Mean nearest-neighbour distance and surface energy of films that contain zirconium

The following data cover 10 films that contain zirconium. For each crystal they give the mean nearest-neighbour distance and surface energy, calculated with PBEsol in the unnamed plane-wave code.

| crystal | crystal structure | film | mean nearest-neighbour distance (Å) | surface energy (J/m²) |
|---|---|---|---|---|
| ZrS(10-10) | NiAs type | 5.8 Å | 2.5452 | 1.2 |
| ZrTa(010) | Cmmm | 9.5 Å | 2.8402 | 1.8 |
| ZrTiSi4(010) | Amm2 | 9.0 Å | 2.4996 | 2.1 |
| Zr2SiGe(010) | Pmn2_1 | 7.0 Å | 2.5889 | 2.3 |
| ZrTaCu(100) | I4mm | 8.6 Å | 2.7006 | 2.3 |
| ZrRuAs(10-10) | P-62m | 5.7 Å | 2.5656 | 2.3 |
| ZrNbN2(11-20) | P-6m2 | 7.6 Å | 2.1164 | 2.7 |
| Zr3Hf2N5(100) | C2/m | 18.5 Å | 2.1870 | 2.9 |
| ZrTi3N4(010) | C2/m | 7.6 Å | 2.0221 | 2.9 |
| ZrC(110) | rock salt | 11.6 Å | 2.2681 | 3.5 |

Across the table, the surface energy is highest for ZrC(110) and lowest for ZrS(10-10). The two values are 3.5 J/m² and 1.2 J/m². In most cases, a higher surface energy goes with a smaller mean nearest-neighbour distance. A counterexample is found in ZrTaCu(100) and ZrS(10-10). With 2.3 J/m² against 1.2 J/m², ZrTaCu(100) has the higher surface energy. With 2.7006 Å against 2.5452 Å, its mean nearest-neighbour distance is still larger than that of ZrS(10-10). The mean surface energy is 2.8 J/m² over the 3 crystals that contain nitrogen. Over all other crystals it is 2.2 J/m².